The table below lists the calculated shear modulus and band gap of 14 crystals that contain selenium, obtained with PBEsol in GPAW 26.7.0.

```json
[
  {"crystal": "YSe", "structure": "zinc blende", "shear modulus (GPa)": 6.64, "band gap (eV)": 0.000},
  {"crystal": "Cd4Se3S", "structure": "P-43m", "shear modulus (GPa)": 16.35, "band gap (eV)": 0.584},
  {"crystal": "Mg3TeSe2", "structure": "I-4m2", "shear modulus (GPa)": 13.47, "band gap (eV)": 1.975},
  {"crystal": "CaAl2Se4", "structure": "I-4", "shear modulus (GPa)": 15.63, "band gap (eV)": 2.868},
  {"crystal": "NiSe", "structure": "NiAs type", "shear modulus (GPa)": 30.00, "band gap (eV)": 0.000},
  {"crystal": "Cd4TeSeS2", "structure": "I-4", "shear modulus (GPa)": 16.21, "band gap (eV)": 0.673},
  {"crystal": "ZrPbSeO2", "structure": "P4/mmm", "shear modulus (GPa)": 53.25, "band gap (eV)": 0.854},
  {"crystal": "ZnCd3Se4", "structure": "Cm", "shear modulus (GPa)": 17.56, "band gap (eV)": 0.587},
  {"crystal": "Ge4SeS3", "structure": "Pm-3m", "shear modulus (GPa)": 53.08, "band gap (eV)": 0.000},
  {"crystal": "Ba4Se3O", "structure": "Pm-3m", "shear modulus (GPa)": 25.29, "band gap (eV)": 1.281},
  {"crystal": "ScInSe3", "structure": "P6_3/mmc", "shear modulus (GPa)": 14.40, "band gap (eV)": 0.146},
  {"crystal": "MgSnSeS", "structure": "R3m", "shear modulus (GPa)": 31.37, "band gap (eV)": 0.358},
  {"crystal": "LuBSe3", "structure": "R-3c", "shear modulus (GPa)": 24.41, "band gap (eV)": 1.549},
  {"crystal": "ScGeSe2I", "structure": "I-4m2", "shear modulus (GPa)": 13.40, "band gap (eV)": 0.844}
]
```

Within this table, band gap and shear modulus show no clear relation.